### Ionisation energy, electron affinity and minimum direct gap of films that contain oxygen

The following table collects the ionisation energy, electron affinity and minimum direct gap for 15 films that contain oxygen. Every entry comes from a calculation with optB88-vdW in CP2K 2026.2. The atomic positions and cell shapes were taken from a relaxation with PBEsol.

| crystal | crystal structure | film | ionisation energy (eV) | electron affinity (eV) | minimum direct gap (eV) |
|---|---|---|---|---|---|
| ScInO3(001) | C2/m | 19.7 Å | 6.8 | 4.025 | 2.85 |
| NbGaO4(001) | C2/m | 18.9 Å | 7.3 | 3.943 | 3.51 |
| Al2O3(010) | Pbcn | 4.8 Å | 6.6 | 4.161 | 2.44 |
| Rh2O3(0001) | R-3c | 9.2 Å | 5.3 | 4.788 | 0.50 |
| HfTeO(11-20) | P3m1 | 7.1 Å | 5.8 | 4.247 | 1.64 |
| Li2CO3(001) | C2/c | 8.4 Å | 6.5 | 1.330 | 5.26 |
| MgZn3O4(010) | Cm | 8.1 Å | 6.2 | 4.417 | 1.74 |
| Al2Si2O7(001) | C2/c | 4.4 Å | 6.5 | 2.691 | 3.84 |
| LaYO3(11-20) | P3m1 | 3.8 Å | 4.6 | 1.821 | 3.02 |
| Bi2O3(001) | P-42_1c | 8.3 Å | 6.7 | 4.764 | 1.89 |
| AlInO3(10-10) | P6_3/mmc | 8.5 Å | 6.1 | 4.657 | 1.55 |
| Li2SnO3(100) | Cmc2_1 | 15.1 Å | 6.5 | 3.970 | 2.48 |
| HfO2(100) | – | 7 Å, O at the surface | 6.1 | 2.313 | 3.80 |
| TiGeO4(001) | P2_1/c | 7.4 Å | 6.8 | 4.928 | 1.88 |
| ZrTiO4(100) | Pmn2_1 | 5.8 Å | 7.7 | 3.616 | 4.13 |

If we sort by electron affinity, TiGeO4(001) comes out on top with 4.928 eV and Li2CO3(001) ends up last with 1.330 eV. Now compare minimum direct gap with electron affinity. On the whole, the crystals with a larger minimum direct gap are the ones whose electron affinity is smaller. Compare Bi2O3(001) and HfTeO(11-20). Bi2O3(001) has the larger minimum direct gap, 1.89 eV against 1.64 eV. But its electron affinity, 4.764 eV, is larger than the 4.247 eV of HfTeO(11-20).